# Crystals that contain sodium and their volume per atom and density

The table lists 14 crystals that contain sodium together with their volume per atom and density, as calculated with PBE in VASP 6.6.1. The mean atomic mass needs no calculation, since the formula fixes it.

```
crystal,structure,volume per atom (Å³),mean atomic mass (u),density (g/cm³)
NaBe4,P-3m1,10.6,11.81,1.9
NaTa3O2,P4/mmm,15.3,99.64,10.8
Na2C,I4/mmm,18.5,19.33,1.7
NaPd,P-62m,19.0,64.70,5.7
NaCdF4,P4/mmm,19.4,35.23,3.0
NaP2,fluorite,19.7,28.31,2.4
NaAl2,P6/mmm,21.3,25.65,2.0
Na4CoSi,F-43m,22.3,29.83,2.2
NaHf2,I4/mmm,25.2,126.66,8.4
Na3TlC,P4mm,28.6,57.07,3.3
NaAl,NiAs type,29.5,24.99,1.4
NaInTe,P-6m2,30.9,88.47,4.8
NaTbBr4,P1,35.0,83.59,4.0
Na2Sb5,F-43m,48.2,93.54,3.2
```

- The density ranges from 1.4 g/cm³ for NaAl up to 10.8 g/cm³ for NaTa3O2.
- On the whole, the density follows the mean atomic mass upward, although some crystals may not fit the trend.
- Na2Sb5 and NaPd go against this. The mean atomic mass of Na2Sb5 is higher (93.54 u versus 64.70 u), but its density, 3.2 g/cm³, is lower than the 5.7 g/cm³ of NaPd.
- Na2Sb5 has the heavier atoms, yet it is the less dense of the two. The reason is that its atoms take up more room, with a volume per atom of 48.2 Å³ against 19.0 Å³ for NaPd.

Volumes from PBE tend to be a little larger than measured ones, which makes the densities slightly too low.